## Calculated static permittivity, bulk modulus and minimum direct gap for crystals of space group P-43m

We calculated the static permittivity, bulk modulus and minimum direct gap of 15 crystals of space group P-43m with PBEsol, using VASP 6.6.1. The results are listed below.

```
crystal	static relative permittivity	bulk modulus (GPa)	minimum direct gap (eV)
Na3LiI4	4.48	12	3.792
Na3LiBr4	4.19	16	4.208
NaAg3I4	6.06	26	1.688
Na3CaYTe4	8.06	28	2.453
BaNa3LuSe4	7.56	34	2.448
NbCu3Te4	11.11	36	1.370
Li2Zn3Te4	10.68	37	1.374
NbCu3Se4	8.09	40	1.788
Mg3ZnSe4	7.99	52	2.081
Zn3BeTe4	10.71	53	1.771
Al3InAs4	12.83	68	1.300
Zn4Se3S	10.07	68	1.397
MgZn3S4	8.49	72	2.299
Be4Se3O	9.74	98	1.550
GaAl3N4	8.88	199	3.316
```

The static permittivity is highest for Al3InAs4, at 12.83, and lowest for Na3LiBr4, at 4.19. Crystals with a larger minimum direct gap mostly have a lower static permittivity. GaAl3N4 and NaAg3I4 go against this tendency. GaAl3N4 has the larger minimum direct gap (3.316 eV against 1.688 eV), yet its static permittivity is higher: 8.88 against 6.06.